The table lists the volume per atom and density of 11 crystals of space group P-62m. All values were calculated with r2SCAN in the unnamed code.

```
crystal,volume per atom (Å³),density (g/cm³)
HfTiSi,17.11,8.2
AlRu5,13.60,10.8
Ca3Ag3SbP2,21.63,5.4
Ni6Pb2B,13.19,10.9
LaCdIr,22.98,10.7
Ca3Ag3AsP2,20.39,5.3
K5AgTe3,43.88,2.9
Rb5AgTe3,49.21,3.4
Ge,18.85,6.4
Na5AgTe3,32.95,3.4
Zr6NiTe2,21.25,7.5
```

Ni6Pb2B has the highest density in the table, at 10.9 g/cm³. K5AgTe3 has the lowest, at 2.9 g/cm³. Where the density is higher, the volume per atom is mostly smaller.

LaCdIr and Ca3Ag3AsP2 do not fit the tendency. The density is 10.7 g/cm³ for LaCdIr and 5.3 g/cm³ for Ca3Ag3AsP2. The volume per atom is 22.98 Å³ for LaCdIr and 20.39 Å³ for Ca3Ag3AsP2, so the volume per atom of LaCdIr is larger. The mean atomic mass of LaCdIr is 147.85 u. For Ca3Ag3AsP2 it is 64.52 u. This is why LaCdIr is the denser of the two despite its larger volume per atom. Density is mean atomic mass divided by volume per atom.